For 14 crystals of three elements, the table lists volume per atom and formation energy. These are calculated values, obtained with PBE in VASP 6.6.1.

\begin{tabular}{lrr}
\hline
crystal & volume per atom (Å³) & formation energy (eV/atom) \\
\hline
Ni3Cu3Sn2 (Pmm2) & 13.7 & -0.082 \\
NiCu2Ag (I4/mmm) & 13.1 & 0.122 \\
Bi2TeS2 (I4\_1md) & 36.4 & -0.102 \\
Fe8Co7Ni (P4/mmm) & 11.5 & -0.043 \\
AlGa4Sb5 (I-4) & 30.0 & -0.162 \\
La4MgCo (F-43m) & 29.9 & -0.117 \\
LiCoO2 (R-3m) & 8.2 & -1.515 \\
YMn4Ni (Cmcm) & 15.9 & 0.168 \\
Ba2AgSb (Heusler) & 36.4 & -0.748 \\
Mn16AlGe12 (Cm) & 13.8 & 0.028 \\
Al12CuRu (Amm2) & 16.0 & -0.137 \\
LaLuF6 (P2/m) & 15.9 & -4.083 \\
Er4Ni7Ge6 (Im-3m) & 15.9 & -0.660 \\
Ta3Nb3Sb2 (R-3) & 18.6 & -0.192 \\
\hline
\end{tabular}

I can't see any clear relation between formation energy and volume per atom in this table. Split the table into the 3 crystals that contain antimony and the rest, and the mean volume per atom is 28.3 Å³ in the first group and 17.3 Å³ in the second.